I ran PBEsol calculations in SIESTA 5.4.2 for 6 crystals of space group P2_13. The table gives the resulting band gap and mean nearest-neighbour distance for each of them.

```
crystal  band gap (eV)  mean nearest-neighbour distance (Å)
NaBrO3            3.99                                1.846
RuSi              0.24                                2.387
NiGe              0.00                                2.447
NiSi              0.00                                2.346
PdGe              0.00                                2.630
PtGe              0.00                                2.588
```

The largest mean nearest-neighbour distance in the table belongs to PdGe (2.630 Å), the smallest to NaBrO3 (1.846 Å). I see a tendency for band gap and mean nearest-neighbour distance to move in opposite directions, with some exceptions. There are exceptions, such as RuSi and NiSi: RuSi has the larger band gap (0.24 eV against 0.00 eV), yet its mean nearest-neighbour distance is larger (2.387 Å against 2.346 Å). The series NiGe 2.447 Å, PdGe 2.630 Å, PtGe 2.588 Å replaces one element by the next ones down its group. The mean nearest-neighbour distance does not rise or fall consistently along it.